## Films that contain cobalt: calculated density of states near the Fermi level and maximum atomic spin moment

For each of 13 films that contain cobalt, the density of states near the Fermi level and maximum atomic spin moment were calculated using revPBE as implemented in SIESTA 5.4.2, and the results are collected in the following table. Structural relaxation had been carried out with PBE before the present calculations.

<table>
<tr><th>crystal</th><th>crystal structure</th><th>film</th><th>DOS within 0.2 eV of the Fermi level (states/eV per atom)</th><th>max. spin moment of an atom (μB)</th></tr>
<tr><td>Fe2CoNi(110)</td><td>P4/mmm</td><td>6.2 Å</td><td>0.82</td><td>3.065</td></tr>
<tr><td>CaCo2P2(100)</td><td>I4/mmm</td><td>5.8 Å</td><td>0.52</td><td>0.002</td></tr>
<tr><td>Mn3CoB4(001)</td><td>–</td><td>8 Å, Co at the surface</td><td>0.61</td><td>2.047</td></tr>
<tr><td>HfCo2Ni2As2(001)</td><td>–</td><td>8 Å, Co at the surface</td><td>1.05</td><td>1.391</td></tr>
<tr><td>CoRh(11-20)</td><td>WC type</td><td>8.0 Å</td><td>1.34</td><td>2.118</td></tr>
<tr><td>FeCo(110)</td><td>CsCl type</td><td>10.0 Å</td><td>0.61</td><td>2.911</td></tr>
<tr><td>CrFeCoSi(110)</td><td>F-43m</td><td>4.0 Å</td><td>1.03</td><td>2.736</td></tr>
<tr><td>Fe7Co2C3(100)</td><td>–</td><td>8 Å, Co at the surface</td><td>0.87</td><td>2.922</td></tr>
<tr><td>HfGa2Co3(110)</td><td>–</td><td>12 Å, Hf at the surface</td><td>0.64</td><td>0.150</td></tr>
<tr><td>ZnCo(10-10)</td><td>P6/mmm</td><td>7.1 Å</td><td>0.92</td><td>1.492</td></tr>
<tr><td>Fe5Co6Ni9(111)</td><td>–</td><td>10 Å, Co at the surface</td><td>0.91</td><td>2.968</td></tr>
<tr><td>CoAg(11-20)</td><td>R-3m</td><td>5.4 Å</td><td>1.19</td><td>1.953</td></tr>
<tr><td>Co3W(111)</td><td>Cu3Au type</td><td>8.3 Å</td><td>1.03</td><td>0.667</td></tr>
</table>

The maximum atomic spin moment ranges from 0.002 μB for CaCo2P2(100) to 3.065 μB for Fe2CoNi(110). Within this set, the density of states near the Fermi level shows no systematic dependence on the maximum atomic spin moment. Of the crystals listed, 5 contain iron. Their maximum atomic spin moment averages 2.920 μB, whereas the remaining crystals average 1.228 μB.